This entry records the minimum optical phonon frequency, formation energy and mean nearest-neighbour distance of 10 crystals of three elements. The values came from PET-MAD-S 1.6 calculations run in UPET.

| crystal | structure | min. optical phonon at Γ (cm⁻¹) | formation energy (eV/atom) | mean nearest-neighbour distance (Å) |
|---|---|---|---|---|
| WCS | C2/m | 80 | 0.23 | 2.05 |
| NbGa6W2 | C222 | -31 | -0.02 | 2.61 |
| Zr2SiC | Pmm2 | -48 | -0.32 | 2.47 |
| TiVSi2 | Cmmm | 106 | -0.40 | 2.52 |
| CdPbI4 | P4/mmm | -67 | -0.63 | 3.33 |
| Zn6Te5Se | Cm | 46 | -0.63 | 2.57 |
| Cs2GeCl6 | Fm-3m | 69 | -1.68 | 2.62 |
| SrMgBr4 | R-3m | -136 | -1.98 | 2.83 |
| TiPb3F10 | Pmmm | -277 | -2.86 | 2.27 |
| Sc2BiF9 | Cmmm | -147 | -3.65 | 2.05 |

In most cases, a crystal with a higher formation energy also showed a higher minimum optical phonon frequency. Against this tendency, the minimum optical phonon frequency of Zr2SiC (-48 cm⁻¹) was lower than that of Cs2GeCl6 (69 cm⁻¹), even though Zr2SiC had the higher formation energy (-0.32 eV/atom against -1.68 eV/atom). The highest formation energy in the table was found for WCS, at 0.23 eV/atom. The lowest formation energy was that of Sc2BiF9, at -3.65 eV/atom.

In the phonon table, a minus sign marked an imaginary frequency. A structure with such a frequency was not stable in this form.